The minimum direct gaps shown here for 12 crystals of three elements were not measured but calculated, with LDA as implemented in ABINIT. The atomic positions and cell shapes were taken from an earlier relaxation with PBE. Values of the mean atomic mass were taken from the chemical formula and did not come from the calculations.

| crystal | structure | minimum direct gap (eV) | mean atomic mass (u) |
|---|---|---|---|
| MgZn2N2 | P-3m1 | 0.2 | 37 |
| Cd3Se2S | I-4m2 | 0.3 | 88 |
| InBN2 | P3m1 | 0.8 | 38 |
| Mg3SnO4 | Cmmm | 1.3 | 32 |
| BC2N | Pmm2 | 1.8 | 12 |
| AgBiO2 | R-3m | 2.0 | 87 |
| WTeO6 | R-3 | 2.1 | 51 |
| HfTiO4 | P-4m2 | 2.4 | 48 |
| Mg3Se2S | I-4m2 | 2.4 | 44 |
| PbTiO3 | Amm2 | 2.6 | 61 |
| SiGeO4 | Fmmm | 3.8 | 27 |
| ZrHfO4 | P-4m2 | 4.2 | 56 |

Of the crystals in the table, ZrHfO4 had the largest minimum direct gap, at 4.2 eV, and MgZn2N2 the smallest, at 0.2 eV. The minimum direct gap did not follow the mean atomic mass in any recognizable way among these crystals. Among the crystals in the table, 7 contain oxygen. Their mean minimum direct gap was 2.6 eV, while that of the others was 1.1 eV. For Cd3Se2S and AgBiO2, the mean atomic mass nearly coincided (88 u against 87 u), but the minimum direct gap did not (0.3 eV against 2.0 eV).